Density of states near the Fermi level and formation energy of crystals of four elements

GPAW calculations at the PBEsol level supplied the density of states near the Fermi level and formation energy of the 12 crystals of four elements collected here. The mean atomic mass column is read off the formula, not computed in the runs.

```
crystal      structure  DOS within 0.2 eV of the Fermi level (states/eV per atom)  formation energy (eV/atom)  mean atomic mass (u)
TiTaAlC          P-6m2                                                       0.34                     -0.7062                    67
ScInTe2Se         P2/m                                                       0.48                     -0.7046                    99
NbSiGeC           P3m1                                                       0.35                      0.1536                    51
CoNi2Ir3Si3       P3m1                                                       0.79                     -0.2289                    93
La2Ti2TeO5      P4/mmm                                                       0.43                     -2.6114                    58
ZrWSi3Ge          Amm2                                                       0.35                     -0.3643                    72
Ca3Zr3Sn2C2      P-4m2                                                       0.51                     -0.4314                    66
CoAg2SnS4        I-42m                                                       0.44                     -0.2185                    65
TiAlMoC          P-6m2                                                       0.51                     -0.5501                    46
CdCoSi2As2         R3m                                                       0.56                      0.0806                    63
TaNbMoP3          P3m1                                                       0.38                     -0.9483                    77
In3Ag3Bi2N2       P4mm                                                       0.40                      0.4313                   111
```

No clear link between formation energy and density of states near the Fermi level emerges from these rows. Splitting the table helps: the 3 entries that contain titanium average -1.2892 eV/atom in formation energy, the remaining ones -0.2478 eV/atom.